Density and volume per atom in crystals with the rock-salt structure

The density and volume per atom of 8 crystals with the rock-salt structure were calculated with SVWN5 in VASP 6.6.1 and are tabulated below. The column for mean atomic mass reflects the formula alone, not the calculations.

```
crystal,density (g/cm³),mean atomic mass (u),volume per atom (Å³)
SrO,5.3,51.81,16.33
SnTe,6.8,123.16,30.27
EuS,6.9,92.01,22.22
FeO,6.9,35.92,8.65
NiO,7.5,37.35,8.27
PbS,8.0,119.63,24.96
PbTe,8.6,167.40,32.45
PbSe,8.6,143.09,27.55
```

In most cases the volume per atom is larger where the mean atomic mass is higher. The tendency does not hold for NiO and FeO: the mean atomic mass of NiO is higher (37.35 u against 35.92 u), while its volume per atom is smaller (8.27 Å³ against 8.65 Å³). The volume per atom increases steadily down the group: PbS 24.96 Å³, PbSe 27.55 Å³, PbTe 32.45 Å³.